### The elastic constant C11, Poisson's ratio and Debye temperature of crystals of space group P-3m1

The calculations cover 12 crystals of space group P-3m1. They were run with PET-OMat-S in UPET. The table collects the resulting elastic constant C11, Poisson's ratio and Debye temperature.

| crystal | C11 (GPa) | Poisson's ratio | elastic Debye temperature (K) |
|---|---|---|---|
| Sc2ZrN3 | 418 | 0.20 | 785 |
| CrMoN2 | 410 | 0.22 | 755 |
| HfRu2N3 | 543 | 0.29 | 546 |
| TiAlWC | 287 | 0.22 | 502 |
| MnCo6 | 243 | 0.09 | 496 |
| Nb4Cr2C3 | 350 | 0.32 | 476 |
| NbAl2Ru3 | 352 | 0.29 | 471 |
| CoNi7Si4 | 334 | 0.36 | 442 |
| Ni7RuSi4 | 340 | 0.36 | 433 |
| HgPd2Se3 | 79 | 0.34 | 165 |
| Rb3BrCl2 | 25 | 0.30 | 149 |
| AgAuSn2 | 74 | 0.40 | 143 |

The elastic constant C11 and the Debye temperature tend to go together. A higher elastic constant C11 mostly comes with a higher Debye temperature. Compare NbAl2Ru3 with TiAlWC. The elastic constant C11 of NbAl2Ru3 is higher, 352 GPa against 287 GPa. But the Debye temperature of NbAl2Ru3 is lower, 471 K against 502 K. HfRu2N3 has the highest elastic constant C11 here, 543 GPa. Rb3BrCl2 has the lowest, 25 GPa. Among the crystals that contain nitrogen, 3 in all, the mean elastic constant C11 is 457 GPa. Among the remaining ones it is 232 GPa.